## Table of mean nearest-neighbour distance, maximum zone-centre phonon frequency without LO shift and minimum optical phonon frequency for crystals that contain bromine

The table lists the mean nearest-neighbour distance, maximum zone-centre phonon frequency without LO shift and minimum optical phonon frequency of 6 crystals that contain bromine, calculated with PET-OMat-S in UPET 0.3.1.

```
crystal	mean nearest-neighbour distance (Å)	max. phonon at Γ, no LO shift (cm⁻¹)	min. optical phonon at Γ (cm⁻¹)
Hg4CBr4 (I4/mmm)	2.72	353	-205.19
Li2CuBr2Cl (P3m1)	2.59	345	-52.66
K3BrCl2 (P-6m2)	3.23	176	50.75
Cu5Br2Cl3 (Immm)	2.56	173	-73.20
CsCu2Br3 (Cmcm)	2.69	170	-45.04
Cs2Ge2I3Br3 (Pmmm)	3.11	126	-131.78
```

The table shows no clear relation between minimum optical phonon frequency and maximum zone-centre phonon frequency without LO shift. The 3 crystals that contain chlorine have a mean minimum optical phonon frequency of −25.04 cm⁻¹. For the others the mean is −127.34 cm⁻¹. Negative entries in the phonon table stand for imaginary frequencies, which indicate that the structure is unstable in the given form.